**Computed Young's modulus, elastic constant C33 and elastic constant C11, crystals of three elements**

Calculated Young's modulus, elastic constant C33 and elastic constant C11 for 11 crystals of three elements are tabulated here. Method: MACE-MPA-0+D3(BJ), program: MACE 0.3.16.

```
crystal          Young's modulus (GPa)  C33 (GPa)  C11 (GPa)
LaAlO3 (R-3c)                   269.74     394.92      341.7
AlInO3 (R-3)                    237.39     329.19      340.7
ScGa5N6 (R3)                    216.14     297.58      290.6
LuGaO3 (R3c)                    179.53     186.75      299.8
WMoS4 (P-6m2)                   105.37      64.80      281.5
ZnSiO3 (R3m)                     98.62      65.41      214.0
MoSnS4 (P-6m2)                   75.77      94.85      169.3
NbTlC2 (P6_3mc)                  61.26     136.90      122.4
Zn4TeSe3 (R3m)                   60.72     107.51       95.8
ScSiSe3 (R-3)                    58.33      38.57      104.8
In2SeS (P-6m2)                   49.85      52.52       76.8
```

Crystals with a higher Young's modulus mostly have a higher elastic constant C11. The comparison between ScGa5N6 and LuGaO3 breaks the pattern. The Young's modulus is 216.14 GPa for ScGa5N6 and 179.53 GPa for LuGaO3, but the elastic constant C11 of ScGa5N6, 290.6 GPa, is lower than the 299.8 GPa found for LuGaO3.